### Results for crystals of space group Pm that contain germanium: transverse speed of sound, longitudinal speed of sound, Poisson's ratio and volume per atom

Calculations with PET-OMat-S in UPET give the transverse speed of sound, longitudinal speed of sound, Poisson's ratio and volume per atom for each of the 8 crystals of space group Pm that contain germanium in the table.

\begin{tabular}{lrrrr}
\hline
crystal & transverse speed of sound (km/s) & longitudinal speed of sound (km/s) & Poisson's ratio & volume per atom (Å³) \\
\hline
TiNiWMoGe8 & 2.8 & 4.904 & 0.2547 & 16.3 \\
Hf2SiGeO8 & 3.9 & 7.056 & 0.2750 & 10.8 \\
Ni2Ir2SiGe3 & 2.6 & 4.804 & 0.3036 & 14.4 \\
CoPdSiGe & 2.8 & 5.479 & 0.3225 & 14.0 \\
Ni2PdPtSi2Ge2 & 2.5 & 4.936 & 0.3278 & 14.5 \\
CoPt3Si2Ge2 & 2.3 & 4.597 & 0.3333 & 15.1 \\
Ni3PdSiGe3 & 2.5 & 5.087 & 0.3341 & 14.0 \\
Ni2Pt2SiGe3 & 2.2 & 4.433 & 0.3354 & 14.8 \\
\hline
\end{tabular}

Crystals with a higher Poisson's ratio tend to have a lower transverse speed of sound, though not without exception. Not every pair follows the tendency. Hf2SiGeO8 has the higher Poisson's ratio (0.2750, compared with 0.2547 for TiNiWMoGe8), yet its transverse speed of sound is higher (3.9 km/s, compared with 2.8 km/s).

Of the crystals in the table, Ni2Pt2SiGe3 has the highest Poisson's ratio (0.3354) and TiNiWMoGe8 has the lowest Poisson's ratio (0.2547). If we take only the 3 crystals that contain platinum, the mean Poisson's ratio is 0.3322. The crystals outside this group give a mean of 0.2980.

The calculations say nothing about whether all of these crystals can be made. Some of them have so far only been described on paper.